# Table of longitudinal speed of sound and lattice parameter a for crystals with the rock-salt structure that contain carbon

This table gives calculated values of the longitudinal speed of sound and lattice parameter a for 9 crystals with the rock-salt structure that contain carbon. All values come from PET-OMat-S calculations run in UPET.

```
crystal,longitudinal speed of sound (km/s),a (Å)
SnC,5.9,4.7881
ZrC,8.0,4.7096
HfC,6.0,4.6444
NbC,8.0,4.5046
TaC,6.3,4.4777
TiC,9.7,4.3374
VC,9.8,4.1611
CrC,9.1,4.0694
SiC,12.2,4.0599
```

On the whole, the lattice parameter a falls as the longitudinal speed of sound rises: where the longitudinal speed of sound is higher, the lattice parameter a is mostly smaller. One exception is ZrC, whose longitudinal speed of sound of 8.0 km/s is higher than the 6.3 km/s of TaC, whilst its lattice parameter a, 4.7096 Å, is larger than 4.4777 Å. Look at the series VC 9.8 km/s, NbC 8.0 km/s, TaC 6.3 km/s. One element goes down its group from left to right, and the longitudinal speed of sound decreases every time.